Point defects in crystals that contain indium: maximum atomic spin moment and maximum gap near the Fermi level

Each row is one of 11 point defects in crystals that contain indium, and the columns give its maximum atomic spin moment and maximum gap near the Fermi level as calculated with mBJ using VASP 6.6.1. All structures had first been relaxed with a separate method, PBEsol.

```
crystal     crystal structure                            defect  max. spin moment of an atom (μB)  max. gap near the Fermi level (eV)
ScGa2InO6                  R3                            25% Zn                             0.148                                4.34
Ga3InO6                    Cm                           16.7% N                             0.621                                3.51
ScIn3O6                    R3                          16.7% Cd                             0.232                                3.37
AlInO3                    R32      In vacancy, cell of 39 atoms                             0.684                                2.21
ScInN2                   R-3m         C-doped, cell of 28 atoms                             0.321                                1.69
Cs2InAgCl6              Fm-3m        Ge-doped, cell of 40 atoms                             0.288                                1.59
GaInP2                    R3m        Pb-doped, cell of 28 atoms                             0.167                                1.14
MgGaInO4                  R3m                             25% N                             0.786                                0.92
AlGaIn2N4                 I-4      Ga vacancy, cell of 31 atoms                             0.535                                0.87
ScIn3N4                 Pm-3m        Hg-doped, cell of 32 atoms                             0.126                                0.57
Ga2InN3                  P3m1  N interstitial, cell of 25 atoms                             0.472                                0.29
```

Sorting by maximum atomic spin moment does not sort the crystals by maximum gap near the Fermi level in any clear way, so the two seem unrelated in this table. Mean maximum atomic spin moment: 0.207 μB for the 4 crystals that contain scandium, 0.508 μB for all others.